**Worked example: elastic constant C12, formation energy and volume per atom of crystals of space group F-43m**

A table of 9 crystals of space group F-43m is given below, with the elastic constant C12, formation energy and volume per atom of each. These quantities were computed with PET-OMAD-S, and UPET 0.3.1 was used for the calculations.

| crystal | C12 (GPa) | formation energy (eV/atom) | volume per atom (Å³) |
|---|---|---|---|
| Si5PbN8 | 207.1 | -0.7049 | 9.343 |
| Si7SnC8 | 133.6 | -0.0743 | 10.994 |
| Hf5SiN8 | 163.4 | -1.5915 | 12.191 |
| TiAl2Ru | 145.8 | -0.5272 | 14.261 |
| GaAgPtRu | 180.3 | -0.0009 | 14.625 |
| Li2InPd | 60.9 | -0.4917 | 15.722 |
| Li2InAg | 44.5 | -0.3079 | 17.047 |
| LiMgAgSn | 55.4 | -0.2921 | 18.280 |
| MgAgHgSn | 69.9 | -0.0703 | 20.882 |

A higher elastic constant C12 mostly goes with a smaller volume per atom in this table, but not in every case. Not all crystals follow the trend, as GaAgPtRu and Si7SnC8 show. The elastic constant C12 is higher for GaAgPtRu (180.3 GPa versus 133.6 GPa), but the volume per atom of GaAgPtRu, 14.625 Å³, is larger than that of Si7SnC8, 10.994 Å³. A second case of this kind is given by MgAgHgSn and Li2InAg. The elastic constant C12 is 69.9 GPa for MgAgHgSn and 44.5 GPa for Li2InAg, so it is higher for MgAgHgSn. The volume per atom, however, is 20.882 Å³ for MgAgHgSn and 17.047 Å³ for Li2InAg, which means that it is larger for MgAgHgSn. A mean elastic constant C12 of 53.6 GPa is found for the 3 crystals that contain lithium, and one of 150.0 GPa for all the others. Calculations like these are not able to show that every one of these crystals can be made. A number of them exist only on paper.